## Calculated band gap, mean nearest-neighbour distance and surface energy of films that contain caesium

The following table gives band gap, mean nearest-neighbour distance and surface energy for 10 films that contain caesium. These are calculated values, obtained with VASP at the PBEsol level.

| crystal | crystal structure | film | band gap (eV) | mean nearest-neighbour distance (Å) | surface energy (J/m²) |
|---|---|---|---|---|---|
| CsScF4(100) | I-4m2 | 12.2 Å | 5.5 | 2.09 | −0.101 |
| Cs2PdF6(110) | Fm-3m | 6.3 Å | 2.3 | 2.16 | 0.140 |
| Cs2NiF6(110) | Fm-3m | 6.2 Å | 1.7 | 2.06 | 0.156 |
| Cs2RbKS6(010) | Cm | 15.3 Å | 1.4 | 2.55 | 0.234 |
| Cs2PtC2(11-20) | P-3m1 | 8.4 Å | 0.7 | 2.14 | 0.319 |
| CsMn2P2(101) | I4/mmm | 10.9 Å | 0.0 | 2.47 | 0.985 |
| CsFe2As2(101) | I4/mmm | 7.2 Å | 0.0 | 2.54 | 0.890 |
| CsC8(10-10) | P6/mmm | 17.2 Å | 0.0 | 1.62 | 2.573 |
| CsRbPt3S4(110) | Fmm2 | 8.3 Å | 0.0 | 2.54 | 0.909 |
| Cs2IrCl6(111) | Fm-3m | 11.7 Å | 0.0 | 2.59 | 0.080 |

On the whole, crystals with a larger band gap have a lower surface energy. This does not hold for every pair. Cs2RbKS6(010) has the larger band gap (1.4 eV against 0.0 eV for Cs2IrCl6(111)), yet its surface energy is higher: 0.234 J/m² against 0.080 J/m².